The band gaps of the 10 crystals that contain nitrogen in the following table are calculated values, obtained with LDA as implemented in VASP 6.6.1. Before these calculations, all structures were relaxed with r2SCAN+D3(BJ). The mean atomic mass listed in the table is not a result of the calculations but follows directly from the chemical formula. The band gaps obtained with LDA are, as a rule, smaller than those found by measurement.

| crystal | structure | mean atomic mass (u) | band gap (eV) |
|---|---|---|---|
| H6C14SN2OF2 | P-1 | 11.09 | 0.24 |
| AlB3PN3 | Pmm2 | 16.55 | 1.46 |
| C4S3N5 | P-1 | 17.85 | 0.00 |
| AlGaB10As2N10 | P1 | 20.61 | 0.00 |
| AlB3AsN3 | Pmm2 | 22.04 | 0.72 |
| GaB5AsN5 | P1 | 22.39 | 0.00 |
| ZnH10C10I4N2 | P2_1/c | 27.08 | 1.09 |
| AlB3SbN3 | Pmm2 | 27.90 | 0.00 |
| Ti4BrN4Cl3 | Fmm2 | 36.15 | 0.49 |
| In3BSb2N2 | Pm | 78.35 | 0.00 |

Across these entries, the mean atomic mass does not follow the band gap in any recognizable way. Going down the group in the series AlB3PN3 1.46 eV, AlB3AsN3 0.72 eV, AlB3SbN3 0.00 eV, the band gap falls at each step.